For 11 crystals that contain oxygen, FLEUR calculations at the LDA (VWN) level give the band gaps shown below. The structures used here were relaxed with PBEsol in advance. The column of mean atomic mass follows directly from each formula. The LDA (VWN) band gaps are usually smaller than measured values.

```
crystal           structure  band gap (eV)  mean atomic mass (u)
MgCuO2                 R-3m            0.0                 29.96
NaCuO2                 C2/m            0.4                 29.63
BaSc2ZrO6            P4/mmm            1.3                 41.45
Rb2O           antifluorite            1.4                 62.31
KNbO3      cubic perovskite            1.5                 36.00
ZrHfSn2O6            P4/mmm            1.7                 60.31
NaNbO3                  R3m            2.2                 32.78
LaGdO3                 P3m1            3.2                 68.83
GdYO3                  P3m1            3.2                 58.83
CaMgO2                 R-3m            4.3                 24.10
LaOF                 P4/nmm            4.5                 57.97
```

The largest band gap belongs to LaOF (4.5 eV), the smallest to MgCuO2 (0.0 eV). Here mean atomic mass says little about band gap.